# Computed estimated Vickers hardness, minimum optical phonon frequency, transverse speed of sound and mean nearest-neighbour distance for crystals of space group P-43m that contain arsenic

The table lists estimated Vickers hardness, minimum optical phonon frequency, transverse speed of sound and mean nearest-neighbour distance for 6 crystals of space group P-43m that contain arsenic. We compute all values with PET-OMat-S in UPET 0.3.1.

```
crystal	estimated Vickers hardness (GPa)	min. optical phonon at Γ (cm⁻¹)	transverse speed of sound (km/s)	mean nearest-neighbour distance (Å)
Al4Sb3As	5	66.83	2.76	2.5932
Ga4Sb3As	5	54.49	2.38	2.5964
In4Sb3As	3	34.68	1.86	2.7776
Al4As3P	6	97.89	3.52	2.4348
AlB3As4	11	143.30	4.06	2.1790
Al4SbAs3	5	80.22	3.09	2.5233
```

The mean nearest-neighbour distance spans from 2.1790 Å for AlB3As4 to 2.7776 Å for In4Sb3As. We find no exception: ranked by transverse speed of sound, the crystals stand in the reverse order of their ranking by mean nearest-neighbour distance. Down one group of the periodic table the mean nearest-neighbour distance increases step by step: Al4Sb3As 2.5932 Å, Ga4Sb3As 2.5964 Å, In4Sb3As 2.7776 Å.